Calculations with r2SCAN+D3(BJ)-ATM in the unnamed code give the outward shift of the neighbours, maximum atomic spin moment and maximum gap near the Fermi level for the 10 point defects in crystals that contain nitrogen in the table below.

```
crystal     crystal structure                                               defect  mean outward shift of neighbours (Å)  max. spin moment of an atom (μB)  max. gap near the Fermi level (eV)
AgCNO                    Cmcm                          N vacancy, cell of 31 atoms                                 -0.62                              0.15                                 1.8
SiGe4SnN8                 I-4  N vacancy (next to 2 Ge and 1 Si), cell of 27 atoms                                 -0.02                              0.11                                 0.9
ScAl3N4                 Pm-3m  N vacancy (next to 4 Al and 2 Sc), cell of 31 atoms                                  0.01                              0.08                                 1.5
AlGaB4N6                   Cm            N vacancy (site 6 of 6), cell of 35 atoms                                  0.04                              0.09                                 1.3
HC2N3                  Cmc2_1                          H vacancy, cell of 47 atoms                                  0.07                              0.49                                 3.6
MgGa2GeN4                 I-4                         Mg vacancy, cell of 39 atoms                                  0.09                              0.31                                 1.7
MgZnSi2N4                  Pc                         Mg vacancy, cell of 31 atoms                                  0.15                              0.47                                 3.4
AlN                  wurtzite                         Al vacancy, cell of 35 atoms                                  0.18                              0.48                                 3.4
Al3Ga2InN6                 Pm           Al vacancy (site 2 of 3), cell of 23 atoms                                  0.25                              0.59                                 0.7
Hf3N4                   I-43d                         Hf vacancy, cell of 27 atoms                                  0.49                              0.44                                 1.7
```

- As a rule of thumb, a larger outward shift of the neighbours goes with a larger maximum atomic spin moment in this table, with some exceptions.
- The Hf vacancy in Hf3N4 and the H vacancy in HC2N3 go against this. Although the Hf vacancy in Hf3N4 has the larger outward shift of the neighbours of the two (0.49 Å and 0.07 Å), its maximum atomic spin moment of 0.44 μB is smaller than the 0.49 μB of the H vacancy in HC2N3.
- The outward shift of the neighbours is largest for the Hf vacancy in Hf3N4, at 0.49 Å, and smallest for the N vacancy in AgCNO, at -0.62 Å.